### Cadmium-doped crystals, distance to the site's neighbours and change in volume per atom

Values for distance to the site's neighbours and change in volume per atom of 17 cadmium-doped crystals come from PBEsol calculations run in the unnamed code.

```
crystal    crystal structure                      defect  mean distance to neighbours (Å)  change in volume (%)
CoSi2               fluorite  Cd-doped, cell of 48 atoms                            2.579                   2.7
Al2Ru                 I4/mmm  Cd-doped, cell of 48 atoms                            2.838                   0.9
FeNi3             Cu3Au type  Cd-doped, cell of 32 atoms                            2.567                   2.5
Cu                       fcc  Cd-doped, cell of 27 atoms                            2.594                   2.6
Au                    I4/mmm  Cd-doped, cell of 36 atoms                            2.895                   0.3
Al2O3                   Pbcn  Cd-doped, cell of 40 atoms                            2.171                   3.0
AlRu               CsCl type  Cd-doped, cell of 32 atoms                            2.712                   1.4
NbN                NiAs type  Cd-doped, cell of 36 atoms                            2.316                   1.1
AlNi               CsCl type  Cd-doped, cell of 32 atoms                            2.630                   3.0
Ga5InBAs7                R3m  Cd-doped, cell of 56 atoms                            2.561                  -0.4
GaAlAs2                 P3m1  Cd-doped, cell of 48 atoms                            2.568                   0.7
W                        bcc  Cd-doped, cell of 32 atoms                            2.794                   0.5
GaInSb2                  R3m  Cd-doped, cell of 32 atoms                            2.740                  -0.5
InAgS2                 I-42d  Cd-doped, cell of 32 atoms                            2.509                  -0.4
Ti                       hcp  Cd-doped, cell of 36 atoms                            2.897                   0.4
WSi2                  I4/mmm  Cd-doped, cell of 48 atoms                            2.710                   1.4
GaIn2AsP2                 Cm  Cd-doped, cell of 36 atoms                            2.543                  -0.3
```

The change in volume per atom averages -0.4 % over the 4 crystals that contain indium and 1.6 % over the rest. I see no consistent link between the change in volume per atom and the distance to the site's neighbours in these data.